# Point defects in crystals that contain silicon: substitution energy, maximum gap near the Fermi level, change in volume per atom and distance to the site's neighbours

This covers 6 point defects in crystals that contain silicon. For each one the table gives substitution energy, maximum gap near the Fermi level, change in volume per atom and distance to the site's neighbours, calculated with r2SCAN in VASP 6.6.1.

<table>
<tr><th>crystal</th><th>crystal structure</th><th>defect</th><th>substitution energy (eV)</th><th>max. gap near the Fermi level (eV)</th><th>change in volume (%)</th><th>mean distance to neighbours (Å)</th></tr>
<tr><td>Si3As4</td><td>P-43m</td><td>P-doped, cell of 28 atoms</td><td>−0.106</td><td>0.64</td><td>−0.864</td><td>2.288</td></tr>
<tr><td>SiC</td><td>zinc blende</td><td>Fe-doped, cell of 54 atoms</td><td>3.738</td><td>0.70</td><td>0.142</td><td>1.902</td></tr>
<tr><td>SiGe3</td><td>P3m1</td><td>Al-doped, cell of 36 atoms</td><td>0.445</td><td>0.27</td><td>0.409</td><td>2.450</td></tr>
<tr><td>Si5Ge7</td><td>P3m1</td><td>Sb-doped, cell of 36 atoms</td><td>1.002</td><td>0.21</td><td>1.928</td><td>2.626</td></tr>
<tr><td>Be2SiGeP4</td><td>I-4</td><td>Sb-doped, cell of 32 atoms</td><td>1.489</td><td>0.84</td><td>2.576</td><td>2.436</td></tr>
<tr><td>Si3Ge3N8</td><td>P31c</td><td>Sb-doped, cell of 28 atoms</td><td>3.901</td><td>1.51</td><td>2.984</td><td>2.035</td></tr>
</table>

There is a rough inverse trend. A larger distance to the site's neighbours mostly comes with a smaller maximum gap near the Fermi level. Sb-doped Be2SiGeP4 and P-doped Si3As4 go against this. Sb-doped Be2SiGeP4 has the larger distance to the site's neighbours of the two (2.436 Å against 2.288 Å), but its maximum gap near the Fermi level is larger: 0.84 eV against 0.64 eV.

Compare Al-doped SiGe3 and Sb-doped Be2SiGeP4. Their distances to the site's neighbours are close, 2.450 Å and 2.436 Å. Their maximum gaps near the Fermi level, 0.27 eV and 0.84 eV, are clearly apart. The largest distance to the site's neighbours in the table belongs to Sb-doped Si5Ge7 (2.626 Å). The smallest belongs to Fe-doped SiC (1.902 Å). The energies are for neutral defects, with atoms exchanged with the pure elements.